Below, 10 films with (11-20) faces are compared by their electron affinity and band gap, each calculated with WC as implemented in SIESTA. Before these calculations, all structures were relaxed with PBE.

```
crystal,crystal structure,film,electron affinity (eV),band gap (eV)
AlGa2P3(11-20),P3m1,5.8 Å,4.943,0.466
GaAlAs2(11-20),R3m,8.1 Å,3.990,1.124
CsK3Cl4(11-20),R-3m,11.6 Å,0.788,4.582
Na2TaNbO6(11-20),R-3,5.5 Å,2.378,3.354
Ga2AsP(11-20),R3m,6.0 Å,4.801,0.381
Si5Ge(11-20),P3m1,"5.9 Å, H-capped",3.331,1.441
LaYO3(11-20),P3m1,5.7 Å,0.595,3.050
Ba2ScTaS6(11-20),R-3,14.1 Å,4.958,0.864
SiGe3Sn2(11-20),P3m1,"8.5 Å, H-capped",3.643,0.844
BaPbSeS(11-20),R3m,9.0 Å,1.855,1.993
```

The band gap and the electron affinity tend to run counter to each other, with a larger band gap generally accompanied by a smaller electron affinity. Not every crystal follows this pattern. Compare Ba2ScTaS6(11-20) and Ga2AsP(11-20), whose band gap values are 0.864 eV and 0.381 eV, respectively. Although the band gap of Ba2ScTaS6(11-20) is larger, its electron affinity (4.958 eV) is larger than that of Ga2AsP(11-20) (4.801 eV). On average, the electron affinity comes to 4.578 eV for the 3 crystals that contain gallium and to 2.507 eV for the others.